This table covers 6 sheets that contain sulfur. Listed are minimum direct gap, ionisation energy and electron affinity, calculated at the PBE+D3 level with Quantum ESPRESSO 7.5. All structures had been relaxed with PBE+D3(BJ) before these calculations.

| crystal | form | minimum direct gap (eV) | ionisation energy (eV) | electron affinity (eV) |
|---|---|---|---|---|
| SnSeS | 3 layers | 1.01 | 6.14 | 5.3 |
| SnS2 | single layer | 1.83 | 6.76 | 5.2 |
| Sb2S3 | 2 layers | 0.50 | 5.61 | 5.1 |
| InS | parallel, S over In | 1.40 | 6.09 | 4.7 |
| Bi2Te2S | 2 layers | 0.65 | 5.12 | 4.5 |
| GaS | 3 layers | 1.78 | 5.79 | 4.0 |

- SnS2 has the largest minimum direct gap, 1.83 eV, and Sb2S3 the smallest, 0.50 eV.
- In most pairs of crystals, the one with the higher ionisation energy also has the larger minimum direct gap.
- SnSeS and GaS run against this tendency. SnSeS has the higher ionisation energy, 6.14 eV against 5.79 eV, yet its minimum direct gap is smaller: 1.01 eV against 1.78 eV.